Calculated with PET-MAD-S 1.6 in UPET 0.3.1, the elastic constant C13, transverse speed of sound and maximum zone-centre phonon frequency without LO shift of 9 crystals of space group P-62m are collected in the table below.

| crystal | C13 (GPa) | transverse speed of sound (km/s) | max. phonon at Γ, no LO shift (cm⁻¹) |
|---|---|---|---|
| Ta3V7C6 | 121.62 | 3.603 | 626.8 |
| Ta5NbN6 | 117.55 | 3.703 | 737.3 |
| ScIrAs | 109.34 | 2.487 | 268.7 |
| ScRuB | 93.36 | 3.793 | 506.7 |
| Ti3In3Ir2 | 86.93 | 2.491 | 334.8 |
| ScTi5 | 60.00 | 2.380 | 250.3 |
| Ca3Ag3AsP2 | 43.42 | 2.818 | 259.3 |
| Ga2InHg3C3 | 31.13 | 1.934 | 760.6 |
| NaSrSb | 16.10 | 2.364 | 198.5 |

Of all entries, ScRuB has the highest transverse speed of sound at 3.793 km/s, while Ga2InHg3C3 has the lowest at 1.934 km/s. By and large, transverse speed of sound increases along with elastic constant C13 across these crystals. One exception: Ta3V7C6 has the higher elastic constant C13 (121.62 GPa against 93.36 GPa for ScRuB), yet its transverse speed of sound (3.603 km/s) is lower than that of ScRuB (3.793 km/s).